## Table of net spin moments per atom for crystals of four elements

For 12 crystals of four elements, the net spin moments per atom were calculated with PBEsol, using Quantum ESPRESSO, and the results are collected in the following table. Of the quantities listed, only the mean atomic mass is obtained from the formula rather than from the calculations.

```
crystal     structure  mean atomic mass (u)  net moment per atom (μB)
NaVMnF6        P4_2nm                    27                       0.8
MnCoAg2O4       I-4m2                    49                       0.7
HfCrCN             Cm                    64                       0.0
Ta2Nb2CrN5      P-6m2                    67                       0.0
Ba2NbFeO6      I4/mmm                    52                       0.5
Sr2RuSnO6        C2/m                    49                       0.2
Ti3CrCN3           Cm                    31                       0.2
Mn2CoIrGe2      P-6m2                    84                       1.0
HfTi2WO8         C222                    49                       0.1
HfFe2PbO6         R32                    59                       0.6
Ti2ZnNiO6          R3                    32                       0.2
TiVCo4Sn2      P4/nmm                    71                       0.6
```

A mean net spin moment per atom of 0.8 μB is found for the 3 crystals that contain manganese, compared with 0.3 μB for the rest. No clear connection between the mean atomic mass and the net spin moment per atom can be seen among these crystals. Whether all of these crystals can actually be made is not shown by calculations of this kind, and some of them exist only on paper.